# Mean nearest-neighbour distance and formation energy of crystals of two elements

We list 12 crystals of two elements in the table below. Each row shows the mean nearest-neighbour distance and formation energy of one crystal. These values were computed with PBE in Quantum ESPRESSO 7.5.

```
crystal    structure  mean nearest-neighbour distance (Å)  formation energy (eV/atom)
TlI        rock salt                                3.555                       −0.78
BiSb       rock salt                                3.193                        0.04
YS         rock salt                                2.765                       −2.03
Ti3Te4          C2/m                                2.761                       −0.72
NbCu            R-3m                                2.753                        0.24
Mn2Au         I4/mmm                                2.714                        0.16
CuPt3           Pmmm                                2.709                       −0.06
GaSb     zinc blende                                2.688                       −0.16
AlCu3     Cu3Au type                                2.605                       −0.18
CuBr2         P2_1/c                                2.436                       −0.32
CuSe        P6_3/mmc                                2.386                       −0.12
ZnS      zinc blende                                2.361                       −0.82
```

The mean nearest-neighbour distance does not follow the formation energy in any clear way here. Among these crystals, the mean nearest-neighbour distance is largest for TlI (3.555 Å). It is smallest for ZnS (2.361 Å).